The table below gives calculated net spin moment per atom and density for 14 crystals of four elements, obtained with PBEsol as implemented in VASP.

```
crystal	structure	net moment per atom (μB)	density (g/cm³)
Eu2ZrTiO6	P4/mmm	1.377	6.937
MnFe2Co2Ni7	P-4m2	1.319	9.033
Fe4Co2SiGe	P-4m2	1.231	8.435
ZnFeCo2Ni4	Pmm2	0.962	9.153
CoCuRePb	F-43m	0.613	14.660
HfTiCr2N4	P2/m	0.509	8.536
In2FeRuO6	R3	0.355	7.074
Ca2FeSnO6	P4/mmm	0.337	4.933
SrRu2PbO6	I-42m	0.294	8.206
V6Zn2SeC	P4/mmm	0.234	5.931
Cu2GeSnO6	R3	0.200	6.660
Ba2VSbO6	Fm-3m	0.200	6.829
Al4Co2NiAg	Pmmm	0.118	6.503
Ti2CrAl12Mo	P4/mmm	0.097	3.935
```

- On the whole, density and net spin moment per atom rise together: where the density is higher, the net spin moment per atom tends to be larger as well.
- CoCuRePb and Eu2ZrTiO6 go against this tendency. The density of CoCuRePb is higher (14.660 g/cm³ compared with 6.937 g/cm³), but its net spin moment per atom, at 0.613 μB, is smaller than the 1.377 μB of Eu2ZrTiO6.
- Taking only the 5 crystals that contain cobalt, the mean density comes to 9.557 g/cm³. The other crystals give a mean of 6.560 g/cm³.